### Films with (11-20) faces: calculated maximum atomic spin moment and surface energy

I calculated the maximum atomic spin moment and surface energy of 6 films with (11-20) faces with PBEsol, using Quantum ESPRESSO, and collect the results in the table below.

| crystal | crystal structure | film | max. spin moment of an atom (μB) | surface energy (J/m²) |
|---|---|---|---|---|
| TiCrSe2(11-20) | P-3m1 | 7.1 Å | 3.349 | 0.7 |
| CrCuS2(11-20) | R3m | 5.2 Å | 2.727 | 0.8 |
| MnZnO2(11-20) | P-6m2 | 3.6 Å | 3.790 | 0.9 |
| CoAg(11-20) | WC type | 5.3 Å | 1.843 | 1.3 |
| MgNiO2(11-20) | R-3m | 8.9 Å | 1.511 | 2.0 |
| Ni(11-20) | hcp | 4.9 Å | 0.788 | 2.7 |

I find the highest surface energy for Ni(11-20) (2.7 J/m²) and the lowest surface energy for TiCrSe2(11-20) (0.7 J/m²). I observe a general tendency for the surface energy to be lower in crystals whose maximum atomic spin moment is larger, with some exceptions. The trend breaks down for MnZnO2(11-20) relative to TiCrSe2(11-20). Its maximum atomic spin moment is larger, at 3.790 μB against 3.349 μB, but its surface energy is higher, at 0.9 J/m² against 0.7 J/m².